### Crystals that contain fluorine: shear modulus, bulk modulus and mean nearest-neighbour distance

The table lists the shear modulus, bulk modulus and mean nearest-neighbour distance of 9 crystals that contain fluorine, calculated with SevenNet-0 in SevenNet 0.13.0.

```
crystal   structure  shear modulus (GPa)  bulk modulus (GPa)  mean nearest-neighbour distance (Å)
Mg4OF6     P4_2/nmc                34.74                  82                                2.022
LaCN2F         Cmcm                34.58                  94                                1.764
Sr3HfF10       Pmmm                30.83                  76                                2.320
KYF4           R-3m                26.43                  51                                2.323
CoPdF4         Cmmm                18.49                  98                                2.055
K2CoAgF6      Fm-3m                 9.71                  42                                2.154
Na5Br4F      I4/mmm                 9.71                  23                                2.713
TlBiF4      P-42_1m                 7.98                  32                                2.324
CsRbGeF6      F-43m                 5.79                  15                                2.142
```

With some exceptions, the crystals with higher shear moduli are also those with higher bulk moduli. Compare Mg4OF6 (shear modulus 34.74 GPa, bulk modulus 82 GPa) with CoPdF4 (shear modulus 18.49 GPa, bulk modulus 98 GPa). The shear modulus is higher for Mg4OF6, but the bulk modulus is lower, contrary to the tendency. Of the crystals listed, CoPdF4 has the highest bulk modulus, 98 GPa, and CsRbGeF6 has the lowest, 15 GPa.